### Minimum direct gaps of crystals that contain magnesium

The minimum direct gaps tabulated here were calculated for 15 crystals that contain magnesium. The calculations used r2SCAN and were run in VASP. The geometries used here are not relaxed with the same method as the properties. They come from an earlier relaxation with PBE. Unlike the other columns, the mean atomic mass is taken from the formula rather than from the calculations.

```
crystal	mean atomic mass (u)	minimum direct gap (eV)
MgH2 (rutile)	8.8	5.20
MgBeO2 (P3m1)	16.3	5.19
Mg2C2S3O3 (C2)	21.7	2.94
Mg2Al3GaO8 (C2/m)	23.4	4.56
Mg5CdO6 (C2/m)	27.5	3.71
MgGeO2 (Pm)	32.2	1.82
MgGeO2 (C2/m)	32.2	3.00
Mg2AsF (R3m)	35.6	1.61
MgSnO2 (Pm)	43.8	0.89
MgZn2Cd2S5 (R3m)	54.0	1.91
Mg3Cd3SeS5 (P3m1)	54.1	2.11
MgHf2ZnO6 (Pmc2_1)	54.3	4.18
Mg7Te6Se (R-3m)	72.5	1.61
Ba3MgP2O (P4/mmm)	73.5	0.95
Mg2Cd3Te4Se (Cm)	97.5	1.61
```

Of the crystals listed, MgH2 has the largest minimum direct gap, at 5.20 eV, and MgSnO2 the smallest minimum direct gap, at 0.89 eV. Crystals with a higher mean atomic mass tend, on the whole, to have a smaller minimum direct gap. MgHf2ZnO6 and MgGeO2 (Pm) illustrate an exception: the mean atomic mass of MgHf2ZnO6 (54.3 u) is higher than that of MgGeO2 (Pm) (32.2 u), but the minimum direct gap of MgHf2ZnO6 (4.18 eV) is larger than that of MgGeO2 (Pm) (1.82 eV). Comparing Mg3Cd3SeS5 with MgHf2ZnO6 shows that similar mean atomic masses (54.1 u, 54.3 u) can coexist with quite different minimum direct gaps (2.11 eV, 4.18 eV). Some of the crystals considered exist only on paper, and calculations of this type give no indication of whether all of them can be made.